For 8 films with (010) faces that contain nitrogen, the ionisation energy, band gap and electron affinity were calculated in GPAW at the PBE0@PBE level and are listed below. Relaxation of the crystal structures had been carried out with PBEsol beforehand.

```
crystal,crystal structure,film,ionisation energy (eV),band gap (eV),electron affinity (eV)
BaCSNCl(010),P2_1/m,9.2 Å,6.762,6.0,0.810
MgSiN2(010),Pna2_1,16.2 Å,6.812,5.1,1.733
GaAlN2(010),Pmc2_1,5.4 Å,7.046,4.3,2.763
MgGeN2(010),Pna2_1,16.6 Å,6.785,4.3,2.516
SiGeN2O(010),Cc,5.6 Å,7.621,4.2,3.430
AlGa2N3(010),Immm,8.3 Å,5.643,2.8,2.832
Al2GaIn3N6(010),Cm,14.9 Å,6.351,2.4,3.927
Al5InN6(010),C2/m,13.3 Å,5.597,2.1,3.455
```

At the top of the electron affinity range sits Al2GaIn3N6(010) with 3.927 eV. At the bottom is BaCSNCl(010) with 0.810 eV. Where electron affinity is larger, band gap is usually smaller. Compare SiGeN2O(010) with AlGa2N3(010). The electron affinity of SiGeN2O(010) is larger (3.430 eV against 2.832 eV), yet its band gap (4.2 eV) is larger than that of AlGa2N3(010) (2.8 eV). For SiGeN2O(010) and Al5InN6(010), electron affinity is almost identical at 3.430 eV and 3.455 eV, whereas band gap differs clearly, at 4.2 eV and 2.1 eV.